Computed density and volume per atom for elemental crystals

Using SCAN in GPAW, density and volume per atom were calculated for 10 elemental crystals, and the table gives the results.

| crystal | structure | density (g/cm³) | volume per atom (Å³) |
|---|---|---|---|
| C | diamond | 3.561 | 5.601 |
| Ti | hcp | 4.627 | 17.179 |
| Ga | I4/mmm | 6.652 | 17.406 |
| Si | diamond | 2.325 | 20.058 |
| Li | fcc | 0.552 | 20.874 |
| Li | bcc | 0.550 | 20.933 |
| In | I4/mmm | 7.409 | 25.734 |
| Te | P3_221 | 6.316 | 33.547 |
| Ca | fcc | 1.562 | 42.598 |
| Ba | bcc | 3.522 | 64.741 |

Comparing the density with the volume per atom row by row gives no clear pattern. Since density is the mean atomic mass divided by the volume per atom, a mass in u and a volume in Å³ give u/Å³, and a factor of 1.6605 turns this into g/cm³. Ba shows the largest volume per atom here (64.741 Å³), C the smallest (5.601 Å³).